## Calculated ionisation energy and band gap for films that contain oxygen

Listed below are the ionisation energy and band gap of 13 films that contain oxygen. The values were calculated with the unnamed plane-wave code at the PBE0 level. Prior to these calculations, all structures were relaxed with PBE.

```
crystal          crystal structure    film  ionisation energy (eV)  band gap (eV)
MgCoO2(100)                 Pmn2_1   6.6 Å                     6.0          3.743
ScAl2InO6(010)              P2_1/c   5.1 Å                     7.6          4.508
FeSiO3(001)                   C2/c   9.9 Å                     6.3          2.079
ZnCd3O4(010)                  C2/m   4.9 Å                     5.8          1.665
ScPO4(100)                     I-4  14.3 Å                     8.3          5.130
MgTiO3(11-20)                  R-3  10.2 Å                     8.3          5.268
Sr2TiSnO6(100)                I4/m  11.3 Å                     7.6          4.900
Mg2CdO3(10-10)               P-3m1  10.8 Å                     4.5          1.447
V2Cd2O7(110)                  C2/m  11.1 Å                     8.7          4.907
MgGeO3(001)                   C2/m  22.9 Å                     7.8          3.792
MgAlInO4(11-20)                R3m   8.3 Å                     7.1          3.994
ZrTi3O8(100)                  Cmmm   9.9 Å                     8.8          3.732
SrCaTi2O6(100)               I-42m  10.9 Å                     7.6          4.854
```

In most cases, the band gap is larger where the ionisation energy is higher. An exception is provided by ZrTi3O8(100) and Sr2TiSnO6(100): ZrTi3O8(100) has the higher ionisation energy (8.8 eV against 7.6 eV), yet its band gap is smaller (3.732 eV against 4.900 eV).